# Crystals of space group P4/mmm: elastic constant C12, shear modulus and elastic constant C13

We report calculated elastic constant C12, shear modulus and elastic constant C13 for 17 crystals of space group P4/mmm. Calculations used MACE-MPA-0 in MACE.

| crystal | C12 (GPa) | shear modulus (GPa) | C13 (GPa) |
|---|---|---|---|
| TaIr2Mo | 158.24 | 136.2 | 220.58 |
| GaInN2 | 73.77 | 105.5 | 133.81 |
| Ba2HfTiO6 | 91.81 | 99.2 | 98.45 |
| TiNbCo6 | 163.37 | 97.7 | 166.89 |
| Ba2ZrHfO6 | 85.04 | 90.9 | 84.54 |
| Al2Ru | 47.15 | 73.3 | 79.09 |
| BaSr2Ta3O9 | 97.99 | 71.9 | 97.03 |
| ZnCr6GeC2 | 101.51 | 70.8 | 101.70 |
| TaAlCo2 | 140.46 | 68.9 | 183.69 |
| SrCuO2 | 108.18 | 62.5 | 41.24 |
| V3Zn8Pt | 110.80 | 59.0 | 105.51 |
| FeAuPd6 | 140.83 | 56.4 | 133.38 |
| Fe2Co2NiPd | 166.80 | 54.1 | 150.24 |
| Y2Sc2O | 49.52 | 46.9 | 57.54 |
| Ca2CuSbO4 | 113.22 | 36.9 | 26.73 |
| GaInSb2 | 54.91 | 18.5 | 17.03 |
| ZrZn4Bi2As2 | 41.67 | 14.0 | 39.20 |

A higher elastic constant C12 is mostly accompanied by a higher elastic constant C13. Ca2CuSbO4 deviates from this trend: its elastic constant C12 (113.22 GPa) exceeds that of GaInN2 (73.77 GPa), yet its elastic constant C13 (26.73 GPa) is lower than that of GaInN2 (133.81 GPa). Averaged over the 3 crystals that contain cobalt, the elastic constant C12 is 156.88 GPa. The other crystals average 91.05 GPa.